This table holds calculated values of the mean nearest-neighbour distance and lattice parameter c for 11 crystals of space group P-31m, obtained with SevenNet-0 in SevenNet.

| crystal | mean nearest-neighbour distance (Å) | c (Å) |
|---|---|---|
| Fe2N | 1.9129 | 4.3304 |
| NiSb2O6 | 2.0346 | 4.5263 |
| NiAs2O6 | 1.8921 | 4.5420 |
| V2N | 1.9981 | 4.5491 |
| NiP2O6 | 1.7667 | 4.5736 |
| Li2SnF6 | 2.0216 | 4.6244 |
| Ag2SnF6 | 2.1247 | 5.1708 |
| Ti2NbMn3P6 | 2.4145 | 5.9296 |
| Zr10SiSb6As | 2.8400 | 5.9332 |
| Au5Pb2O6 | 2.1512 | 6.5138 |
| Ag5Pb2O6 | 2.1968 | 6.5255 |

In most cases, a crystal with a larger mean nearest-neighbour distance also has a larger lattice parameter c. Compared with NiP2O6, NiSb2O6 has a larger mean nearest-neighbour distance, 2.0346 Å against 1.7667 Å, but a lattice parameter c that is smaller, 4.5263 Å against 4.5736 Å. Although Ag2SnF6 and Au5Pb2O6 share almost the same mean nearest-neighbour distance (2.1247 Å and 2.1512 Å), their lattice parameter c is clearly different, 5.1708 Å and 6.5138 Å.